Density and mean nearest-neighbour distance in crystals of space group C2/m

This table covers 10 crystals of space group C2/m. Its columns hold the density and mean nearest-neighbour distance, which we obtain from PBE calculations in Quantum ESPRESSO 7.5. The mean atomic mass does not come from the calculations. It follows from the formula.

| crystal | density (g/cm³) | mean atomic mass (u) | mean nearest-neighbour distance (Å) |
|---|---|---|---|
| Cs2CuAgO2 | 4.420 | 78.21 | 2.2737 |
| Li2CO3 | 2.166 | 12.31 | 1.5548 |
| HfTi | 9.374 | 113.18 | 2.9794 |
| Ti2NbN3 | 6.380 | 38.44 | 2.1179 |
| TaNbN2 | 11.533 | 75.47 | 2.1521 |
| Ti2Nb5 | 7.438 | 80.04 | 2.8172 |
| ZrTiH4 | 4.802 | 23.85 | 1.9542 |
| Sc2FeCoRh2 | 7.403 | 68.42 | 2.5861 |
| YSc5N6 | 4.567 | 33.14 | 2.2447 |
| GeO2 | 5.120 | 34.88 | 1.8183 |

We find the highest density for TaNbN2, at 11.533 g/cm³, and the lowest density for Li2CO3, at 2.166 g/cm³. The mean atomic mass and the density mostly go up together in this table. Compare Cs2CuAgO2 and Ti2NbN3. The mean atomic mass of Cs2CuAgO2 is higher, 78.21 u against 38.44 u, but its density is lower: 4.420 g/cm³ against 6.380 g/cm³. Although the atoms of Cs2CuAgO2 are heavier than those of Ti2NbN3, they occupy more space: 29.383 Å³ per atom compared with 10.005 Å³. Density is mean atomic mass over volume per atom, so this difference in volume makes Cs2CuAgO2 the less dense crystal. Another exception appears when we compare Ti2Nb5 with TaNbN2. Although Ti2Nb5 shows the higher mean atomic mass (80.04 u against 75.47 u for TaNbN2), its density is lower, with 7.438 g/cm³ against 11.533 g/cm³. We see that Ti2Nb5 is less dense than TaNbN2 despite its heavier atoms. Each atom of Ti2Nb5 takes up 17.869 Å³, while each atom of TaNbN2 takes up 10.866 Å³. Because density is mass per atom divided by volume per atom, the larger volume decides the outcome. If we take the 3 crystals that contain oxygen, their density averages 3.902 g/cm³. The rest average 7.357 g/cm³.

We expect PBE to give slightly larger volumes than measurement, and hence slightly lower densities.